The table below collects the Debye temperature and lattice parameter a of 18 crystals of the Cu3Au type, all of them calculated with MACE-MPA-0 in MACE.

\begin{tabular}{lrr}
\hline
crystal & elastic Debye temperature (K) & a (Å) \\
\hline
La3Sn & 191 & 5.04 \\
NaBi3 & 129 & 4.96 \\
LaPb3 & 147 & 4.96 \\
NaPb3 & 125 & 4.92 \\
Mg3Al & 401 & 4.38 \\
LiCd3 & 181 & 4.35 \\
Al3In & 235 & 4.22 \\
Li3Hg & 204 & 4.14 \\
HfAl3 & 422 & 4.07 \\
Pd3Ir & 319 & 3.91 \\
PtIr3 & 382 & 3.88 \\
RhRu3 & 565 & 3.83 \\
Al3Fe & 498 & 3.82 \\
VRh3 & 510 & 3.82 \\
NiTc3 & 462 & 3.78 \\
CoTc3 & 482 & 3.78 \\
Ni3Sn & 415 & 3.72 \\
NbNi3 & 417 & 3.70 \\
\hline
\end{tabular}

The lattice parameter a broadly moves against the Debye temperature, so that crystals whose Debye temperature is higher tend to have a lattice parameter a that is smaller. The tendency does not hold everywhere. Compared with NbNi3, RhRu3 has the higher Debye temperature (565 K against 417 K) but a lattice parameter a that is larger, 3.83 Å against 3.70 Å. The largest lattice parameter a in the table belongs to La3Sn and the smallest to NbNi3, the two values being 5.04 Å and 3.70 Å.